# Calculated mean nearest-neighbour distance and minimum optical phonon frequency of crystals that contain silicon

For 12 crystals that contain silicon, we calculated the mean nearest-neighbour distance and minimum optical phonon frequency with LDA, using CP2K, and the results are collected in the table below.

```
crystal	mean nearest-neighbour distance (Å)	min. optical phonon at Γ (cm⁻¹)
Si7Ge (R3)	2.34	128
SiSn (R-3m)	2.52	62
Si5GeSn2 (Cmm2)	2.42	69
Si7Ge (Pmm2)	2.34	110
Ca2Si2Te3S3 (C2/m)	2.51	-97
CaSi2 (CdI2 type)	2.57	192
Si7Sn (Pmm2)	2.36	82
SiGe3 (R3m)	2.38	71
VCo2Si2 (I4/mmm)	2.28	135
Si2Sn (Imm2)	2.41	73
SiGe2Pb (Pmm2)	2.48	59
Ti2SiO2 (I-4m2)	1.95	-76
```

Among these crystals, CaSi2 has the largest mean nearest-neighbour distance at 2.57 Å, while Ti2SiO2 has the smallest at 1.95 Å. Across these crystals, knowing the mean nearest-neighbour distance says little about the minimum optical phonon frequency. With an almost equal mean nearest-neighbour distance, 2.52 Å for SiSn and 2.51 Å for Ca2Si2Te3S3, the two crystals still differ clearly in their minimum optical phonon frequency: 62 cm⁻¹ against -97 cm⁻¹.

The phonon frequencies are tabulated with imaginary modes given as negative numbers, so any negative value signals that the structure is unstable as it stands.